Mean nearest-neighbour distance and surface energy calculated for films with (11-20) faces

The table below gives the mean nearest-neighbour distance and surface energy for 10 films with (11-20) faces. All values were obtained from EAM calculations carried out in LAMMPS 22 Jul 2025.

```
crystal          crystal structure   film  mean nearest-neighbour distance (Å)  surface energy (J/m²)
FeCoPt(11-20)                 P3m1  5.3 Å                               2.4938                  2.536
CoNiPt(11-20)                 P3m1  5.2 Å                               2.4897                  2.470
TaWMo(11-20)                  P3m1  4.5 Å                               2.7041                  2.274
Cu(11-20)                      hcp  5.1 Å                               2.5135                  2.106
FeCo(11-20)                   R-3m  8.9 Å                               2.4695                  2.015
AuPd(11-20)                WC type  4.2 Å                               2.6296                  1.459
Al3Ni(11-20)                  R-3m  8.4 Å                               2.5407                  1.283
Al4NiCu2(11-20)                R3m  6.9 Å                               2.5923                  1.264
AlAg(11-20)                WC type  5.8 Å                               2.7460                  1.114
Al3Ag(11-20)                 P-6m2  7.2 Å                               2.7570                  1.082
```

A larger mean nearest-neighbour distance is, for most of the crystals, accompanied by a lower surface energy. Comparing TaWMo(11-20) and Al3Ni(11-20) shows a deviation from this behaviour, since TaWMo(11-20) combines a larger mean nearest-neighbour distance (2.7041 Å against 2.5407 Å) with a surface energy that is higher (2.274 J/m² against 1.283 J/m²). Values of the mean nearest-neighbour distance span the interval between 2.4695 Å, found for FeCo(11-20), and 2.7570 Å, found for Al3Ag(11-20).